For 12 films with (110) faces, the electron affinity and band gap were calculated with PBEsol in GPAW 26.7.0 and collected in the table below.

| crystal | crystal structure | film | electron affinity (eV) | band gap (eV) |
|---|---|---|---|---|
| RbH(110) | rock salt | 10.5 Å | 1.0 | 2.1 |
| CsCl(110) | rock salt | 4.9 Å | 1.2 | 4.5 |
| RbAuO(110) | I4/mmm | 14.0 Å | 1.8 | 1.5 |
| MgSe(110) | zinc blende | 4.2 Å | 3.4 | 3.1 |
| SiO2(110) | – | 9 Å, O at the surface | 4.2 | 3.5 |
| MgS(110) | rock salt | 9.2 Å | 3.5 | 1.4 |
| ZrHfO4(110) | I4_1/a | 3.6 Å | 2.5 | 3.6 |
| RbBr(110) | CsCl type | 11.5 Å | 1.6 | 3.7 |
| Ge(110) | Ia-3 | 4.9 Å, H-capped | 3.4 | 1.4 |
| GaP(110) | zinc blende | 5.8 Å | 5.1 | 0.3 |
| Cd3Te2Se(110) | – | 14 Å, Se at the surface | 4.4 | 1.0 |
| CsI(110) | CsCl type | 6.4 Å | 1.5 | 3.5 |

A larger electron affinity tended to go with a smaller band gap in this table. An example that did not follow was ZrHfO4(110) against RbH(110). The electron affinity was 2.5 eV for ZrHfO4(110) and 1.0 eV for RbH(110), yet the band gap of ZrHfO4(110) (3.6 eV) was larger than that of RbH(110) (2.1 eV). CsCl(110) came out with the largest band gap (4.5 eV), while GaP(110) had the smallest (0.3 eV).